**Calculated elastic constant C12, elastic constant C33 and density of crystals of space group P3m1**

For 16 crystals of space group P3m1, the elastic constant C12, elastic constant C33 and density were calculated with SevenNet-0, using SevenNet 0.13.0, and the results are collected in the table.

| crystal | C12 (GPa) | C33 (GPa) | density (g/cm³) |
|---|---|---|---|
| Co6Ni5Ru3 | 211.93 | 324.4 | 9.646 |
| ScAl2GaN4 | 123.86 | 309.8 | 3.942 |
| Co3Pd4Sn4 | 128.19 | 206.9 | 9.761 |
| ZnCdO2 | 85.45 | 180.0 | 5.961 |
| Cu2AgRu | 119.75 | 167.8 | 9.936 |
| ZnBeS2 | 54.05 | 154.6 | 3.310 |
| AlGa2AsP2 | 52.67 | 133.4 | 3.876 |
| CuAg2Sn | 74.00 | 122.7 | 8.825 |
| AlGaSbP | 44.83 | 114.1 | 4.209 |
| Si3Ge2Sn | 46.15 | 98.6 | 4.098 |
| SiGe11 | 35.40 | 90.6 | 4.886 |
| Mn3TeS2 | 45.89 | 80.3 | 3.902 |
| Cd7HgTe2S6 | 37.17 | 72.4 | 5.197 |
| Al2In4Sb5As | 33.18 | 69.2 | 5.005 |
| AlIn2Bi3 | 24.88 | 48.1 | 6.411 |
| RbTlSnF6 | 20.35 | 29.0 | 5.270 |

The highest elastic constant C12 in this set belongs to Co6Ni5Ru3 (211.93 GPa) and the lowest to RbTlSnF6 (20.35 GPa). The elastic constant C33 and the elastic constant C12 move mostly in the same direction: a higher elastic constant C33 usually goes with a higher elastic constant C12. The tendency does not hold for ScAl2GaN4 compared with Co3Pd4Sn4. With 309.8 GPa its elastic constant C33 is higher than the 206.9 GPa of Co3Pd4Sn4, while its elastic constant C12 of 123.86 GPa is lower than 128.19 GPa.